**The effective hole mass and minimum direct gap of crystals of two elements**

Calculations with optB88-vdW, carried out in VASP, give the effective hole mass and minimum direct gap of the 6 crystals of two elements listed below. Prior to the calculations reported here, each structure was relaxed with PBEsol. No calculation is needed for the mean atomic mass, which is given by the formula.

```
crystal  structure  hole mass (mₑ)  minimum direct gap (eV)  mean atomic mass (u)
In2Te5        I4/m           0.291                     0.79                 123.9
Ga2Te5        I4/m           0.293                     0.71                 111.1
B2Te5         I4/m           0.301                     0.94                  94.2
IrF3          R-3c           2.176                     1.30                  62.3
InF3          R-3c           2.851                     4.38                  43.0
Al2O3         C2/m           3.972                     4.99                  20.4
```

Without exception, ranking these crystals by effective hole mass gives the opposite sequence to ranking them by mean atomic mass. A mean effective hole mass of 0.295 mₑ is found for the 3 crystals that contain tellurium, compared with 3.000 mₑ for the others.